Listed here are 16 crystals that contain calcium with their mean nearest-neighbour distance and density, as calculated with PBE+D3 in Quantum ESPRESSO. The column of mean atomic mass needs no calculation, since the formula fixes it.

```
crystal   structure  mean nearest-neighbour distance (Å)  mean atomic mass (u)  density (g/cm³)
CaCd2Sb2      P-3m1                               2.9501                101.68              5.9
CaLa         P4/nmm                               3.6705                 89.49              3.9
CaLa         P4/mmm                               3.6408                 89.49              3.9
CaTe      rock salt                               3.1673                 83.84              4.4
CaCd2As2      P-3m1                               2.7717                 82.95              5.8
Ca3BiN        Pm-3m                               2.6301                 68.64              5.0
CaCd2P2       P-3m1                               2.6809                 65.37              4.9
RbCaInP2      P-4m2                               2.8655                 60.46              3.0
CaSe      rock salt                               2.9541                 59.52              3.8
Ca3AsN        Pm-3m                               2.5545                 41.83              3.3
CaS       rock salt                               2.8338                 36.07              2.6
Ca3PN         Pm-3m                               2.5319                 33.04              2.7
CaSiO3         R-3c                               1.7417                 23.23              2.8
K2CaC2O6       R-3m                               1.6724                 21.66              2.6
Ca2SiCO6        R32                               1.6155                 21.62              2.7
CaCO3          R-3c                               1.5109                 20.02              2.7
```

A higher density mostly goes with a higher mean atomic mass in this table. Compare Ca3BiN and CaLa (P4/nmm). Although the density of Ca3BiN (5.0 g/cm³) is higher than that of CaLa (P4/nmm) (3.9 g/cm³), the mean atomic mass of Ca3BiN (68.64 u) is lower than that of CaLa (P4/nmm) (89.49 u). Density is mean atomic mass over volume per atom. The volume per atom of CaLa (P4/nmm) is 38.031 Å³, that of Ca3BiN is 22.928 Å³, and this difference more than makes up for the heavier atoms of CaLa (P4/nmm). Averaged over the 3 crystals that contain cadmium, the density comes to 5.5 g/cm³, against 3.3 g/cm³ for the rest. In the series CaCd2P2 4.9 g/cm³, CaCd2As2 5.8 g/cm³, CaCd2Sb2 5.9 g/cm³ a single element is replaced by the next one down its group each time, and each replacement raises the density.